Reading a table of maximum shift of a host atom and maximum gap near the Fermi level for silicon vacancies

Here we look at 15 silicon vacancies. For each one, the maximum shift of a host atom and maximum gap near the Fermi level were computed with PBE, using VASP 6.6.1, and the results are collected in the table.

```
crystal    crystal structure                                                               defect  max. shift of a host atom (Å)  max. gap near the Fermi level (eV)
SiGeO4              P2_12_12                                         Si vacancy, cell of 23 atoms                            0.2                               2.686
Si3N4                 P6_3/m                                         Si vacancy, cell of 27 atoms                            0.2                               3.372
Si2Sn                   Imm2                 Si vacancy (next to 2 Si and 2 Sn), cell of 29 atoms                            0.4                               0.202
ScTaSi2O8              I-4m2                           Si vacancy (site 1 of 2), cell of 35 atoms                            0.6                               2.077
TiSiO4                  Cmmm  Si vacancy, −2% biaxial strain in the (001) plane, cell of 23 atoms                            0.5                               1.366
Si5Ge                   P3m1                           Si vacancy (site 3 of 5), cell of 23 atoms                            0.7                               0.692
Al2SiO5                  P-1                           Si vacancy (site 2 of 2), cell of 31 atoms                            0.3                               4.288
YTaSi2O8               I-4m2                           Si vacancy (site 1 of 2), cell of 35 atoms                            0.5                               1.977
HfSi2SnO8              I-4m2                           Si vacancy (site 2 of 2), cell of 35 atoms                            0.5                               1.734
Si2GeN4                   Cc                           Si vacancy (site 1 of 2), cell of 27 atoms                            0.3                               2.159
SnSiO4                C222_1                                         Si vacancy, cell of 23 atoms                            0.8                               1.071
Si5GeN8                   Pm                           Si vacancy (site 5 of 5), cell of 27 atoms                            0.2                               2.906
Lu2Si2O7                C2/m                                         Si vacancy, cell of 32 atoms                            0.5                               3.852
ScInSi2O7                 C2                                         Si vacancy, cell of 32 atoms                            1.2                               2.739
BaSi2                   Pnma                           Si vacancy (site 3 of 3), cell of 23 atoms                            0.2                               0.307
```

Plotting maximum shift of a host atom against maximum gap near the Fermi level for these crystals would give no clear trend. Splitting the table helps here. Crystals that contain tin, 3 in all, average 1.002 eV in maximum gap near the Fermi level, and the rest average 2.368 eV.